The table below gives the change in volume per atom and distance to the site's neighbours of 12 point defects in crystals that contain silicon, which I calculated with PET-OMat-S in UPET.

| crystal | crystal structure | defect | change in volume (%) | mean distance to neighbours (Å) |
|---|---|---|---|---|
| BaSi6N8 | Imm2 | 6.25% C | 1.3 | 1.7970 |
| SiC | P6_3mc | B-doped, −1.6% biaxial strain in the (0001) plane, cell of 32 atoms | 0.8 | 1.9262 |
| Ta2VSi3C6 | P3m1 | 4.17% N | -0.3 | 1.9607 |
| Si4SnC5 | P3m1 | 5% B | 1.2 | 1.9691 |
| Si5Ge3 | P3m1 | B-doped, cell of 32 atoms | -2.5 | 2.1444 |
| TiNiSi | half-Heusler | Co-doped, cell of 24 atoms | 0.0 | 2.3891 |
| Si5Sn | P3m1 | 5% Ga | 0.7 | 2.4322 |
| Si | diamond | 6.25% Sb | 3.6 | 2.5691 |
| Ni3PtSiGe | P3m1 | 16.7% Pd | -0.5 | 2.5705 |
| Ta5Si3 | P6_3/mcm | Nb-doped, cell of 32 atoms | 0.1 | 2.6500 |
| CoNiSi2 | Pmmm | Al-doped, −3.6% biaxial strain in the (100) plane, cell of 32 atoms | 4.0 | 2.6809 |
| SiGe5Sn2 | P3m1 | 12.5% Sb | 0.4 | 2.6947 |

The change in volume per atom ranges from -2.5 % for B-doped Si5Ge3 to 4.0 % for Al-doped CoNiSi2. Sorting by distance to the site's neighbours does not bring the change in volume per atom into any clear order.

Nb-doped Ta5Si3 and Al-doped CoNiSi2 have nearly the same distance to the site's neighbours (2.6500 Å and 2.6809 Å) but clearly different change in volume per atom (0.1 % and 4.0 %). Mean change in volume per atom: -0.9 % for the 3 crystals that contain germanium, 1.3 % for the rest.